Computed density and mean nearest-neighbour distance of crystals that contain gold

For 10 crystals that contain gold, the density and mean nearest-neighbour distance were calculated with rev-vdW-DF2 in VASP 6.6.1 and collected in the table below. The mean atomic mass was worked out from the formula and was not part of the computed results.

<table>
<tr><th>crystal</th><th>structure</th><th>mean atomic mass (u)</th><th>density (g/cm³)</th><th>mean nearest-neighbour distance (Å)</th></tr>
<tr><td>In2Au</td><td>antifluorite</td><td>142.2</td><td>9.705</td><td>2.873</td></tr>
<tr><td>AuBiHN</td><td>R3m</td><td>105.2</td><td>10.941</td><td>2.091</td></tr>
<tr><td>InAuH4</td><td>Cmmm</td><td>52.6</td><td>6.822</td><td>1.695</td></tr>
<tr><td>InAuAsCl</td><td>P3m1</td><td>105.5</td><td>5.910</td><td>2.626</td></tr>
<tr><td>In3CuAg2Au9</td><td>P3m1</td><td>159.8</td><td>13.121</td><td>2.714</td></tr>
<tr><td>Au2WS4</td><td>P-42m</td><td>100.9</td><td>6.805</td><td>2.337</td></tr>
<tr><td>CoAuSn4</td><td>C2/m</td><td>121.8</td><td>9.097</td><td>2.797</td></tr>
<tr><td>Al2Au</td><td>antifluorite</td><td>83.6</td><td>7.589</td><td>2.613</td></tr>
<tr><td>InAuO2</td><td>P4mm</td><td>85.9</td><td>10.113</td><td>2.213</td></tr>
<tr><td>LuAuGe</td><td>P6_3mc</td><td>148.2</td><td>12.285</td><td>2.734</td></tr>
</table>

The mean nearest-neighbour distance ranged from 1.695 Å for InAuH4 to 2.873 Å for In2Au. In most pairs of crystals, the one with the larger mean nearest-neighbour distance also had the higher mean atomic mass. An example that did not follow was Al2Au against AuBiHN. The mean nearest-neighbour distance was 2.613 Å for Al2Au and 2.091 Å for AuBiHN, yet the mean atomic mass of Al2Au (83.6 u) was lower than that of AuBiHN (105.2 u).